The table lists the density of states near the Fermi level and formation energy of 11 crystals that contain indium, calculated with r2SCAN in VASP 6.6.1.

```
crystal     structure  DOS within 0.2 eV of the Fermi level (states/eV per atom)  formation energy (eV/atom)
GaInAsP3         P3m1                                                      0.124                      -0.099
InPd2Ge        Pmn2_1                                                      0.305                      -0.483
InPd6BBi          P-6                                                      0.318                      -0.290
In4CuAg3         Pmm2                                                      0.324                       0.047
In5AgTe3        P-62m                                                      0.338                      -0.028
In2CuAuSn4      P-3m1                                                      0.341                       0.005
In4Ag3           Amm2                                                      0.343                       0.001
InAg            Fd-3m                                                      0.361                       0.096
In3Au2Pd          R3m                                                      0.384                      -0.272
Al2In       CdI2 type                                                      0.406                       0.185
InCuSnBi         P3m1                                                      0.493                       0.103
```

The formation energy ranges from -0.483 eV/atom for InPd2Ge to 0.185 eV/atom for Al2In. Crystals with a higher formation energy mostly have a higher density of states near the Fermi level as well, though not without exception. Compare In4CuAg3 and In3Au2Pd: the formation energy is 0.047 eV/atom for In4CuAg3 and -0.272 eV/atom for In3Au2Pd, yet the density of states near the Fermi level of In4CuAg3, 0.324 states/eV per atom, is lower than that of In3Au2Pd, 0.384 states/eV per atom. The 3 crystals that contain palladium have a mean formation energy of -0.348 eV/atom, the others a mean of 0.039 eV/atom.